The volume per atom and formation energy shown for these 8 crystals that contain niobium are calculated values, obtained with r2SCAN in VASP. Mean atomic masses are fixed by the formula alone and are not outputs of the calculations.

| crystal | volume per atom (Å³) | mean atomic mass (u) | formation energy (eV/atom) |
|---|---|---|---|
| Nb3Ru (Cmcm) | 16.831 | 95 | -0.18 |
| Ta2NbSi6 (C222) | 14.463 | 69 | -0.48 |
| TaNb2N3 (Immm) | 10.758 | 68 | -1.11 |
| TaNb3C2N2 (I4/mmm) | 10.963 | 64 | -0.92 |
| HfNb5N6 (C2/m) | 10.903 | 61 | -1.35 |
| Nb5MoP3C3 (P3m1) | 13.426 | 57 | -0.58 |
| LuNbO4 (P2/c) | 11.826 | 55 | -3.47 |
| Zr2NbAlO8 (I-4) | 10.663 | 36 | -3.44 |

Where the formation energy is higher, the volume per atom is usually larger too. The rule does not hold for every pair. TaNb2N3 has a higher formation energy than LuNbO4 (-1.11 eV/atom against -3.47 eV/atom), yet a smaller volume per atom (10.758 Å³ against 11.826 Å³). Of all the crystals listed, Nb3Ru has the largest volume per atom (16.831 Å³) and Zr2NbAlO8 the smallest volume per atom (10.663 Å³).